Listed below are 10 crystals of three elements with their elastic constant C33, longitudinal speed of sound and shear modulus, all calculated with SevenNet-l3i5 using SevenNet.

```
crystal   structure  C33 (GPa)  longitudinal speed of sound (km/s)  shear modulus (GPa)
Ta2NbN3         R32      810.2                                 6.9                193.1
Al2CoIr      P4/mmm      317.1                                 5.7                 85.3
Ti2CuRu      P4/mmm      188.8                                 5.6                 48.2
Cr3NiAs4      P-3m1      141.5                                 5.0                 43.7
LaPt2Si2     I4/mmm      197.7                                 4.1                 35.8
CdPbSe2        R-3m       84.5                                 3.4                 20.9
CdSiSb2       I-42d       50.3                                 3.4                 12.9
InCoAu2        P3m1      191.4                                 3.2                 11.7
MnCdTe2         R3m       60.8                                 3.2                 11.2
InSbF6          R-3       26.9                                 2.3                  5.7
```

The highest longitudinal speed of sound in the table belongs to Ta2NbN3, at 6.9 km/s, and the lowest to InSbF6, at 2.3 km/s. As a tendency, the shear modulus increases with the longitudinal speed of sound. Averaged over the 3 crystals that contain cadmium, the longitudinal speed of sound is 3.3 km/s. The remaining crystals average 4.7 km/s.